Table of electron affinity, ionisation energy and mean nearest-neighbour distance for sheets that contain titanium

Listed below are 17 sheets that contain titanium with their electron affinity, ionisation energy and mean nearest-neighbour distance, calculated in VASP 6.6.1 at the rev-vdW-DF2 level.

```
crystal	form	electron affinity (eV)	ionisation energy (eV)	mean nearest-neighbour distance (Å)
TiTe2	single layer	5.33	5.5	2.79
TiMnI6	2 layers	5.35	5.7	2.77
Zr2HfTiSe8	single layer	5.48	5.6	2.63
Zr2TiSe6	single layer	5.48	5.5	2.62
ZrTi2Sn2Se10	2 layers	5.68	5.7	2.62
Hf2TiSe6	single layer	5.44	5.5	2.61
ZrHf2TiSe8	single layer	5.41	5.6	2.61
Hf2TiSe3S3	single layer	5.58	5.8	2.53
Hf4TiSnS12	single layer	6.05	6.5	2.51
HfTiSe2S2	single layer	5.60	5.7	2.50
Hf2TiS6	single layer	5.75	6.3	2.48
Ti2Tl2AsPSe10	2 layers	5.00	5.8	2.44
TiS2	2 layers	6.28	6.7	2.44
TiCrCl6	single layer	5.32	5.4	2.37
TiNiCl6	2 layers	5.83	7.0	2.35
TiZnAs2S8	2 layers	5.77	6.1	2.23
TiGeO3	2 layers	4.14	5.5	1.93
```

TiS2 shows the largest electron affinity in the table, 6.28 eV. The smallest electron affinity, 4.14 eV, belongs to TiGeO3. Across the table, the electron affinity mostly increases with the ionisation energy.

The tendency does not hold for Ti2Tl2AsPSe10 compared with Zr2TiSe6. Although the ionisation energy of Ti2Tl2AsPSe10 is higher, at 5.8 eV against 5.5 eV, its electron affinity of 5.00 eV is smaller than the 5.48 eV of Zr2TiSe6. Averaged over the 6 crystals that contain sulfur, the electron affinity is 5.84 eV. For the remaining crystals it is 5.31 eV.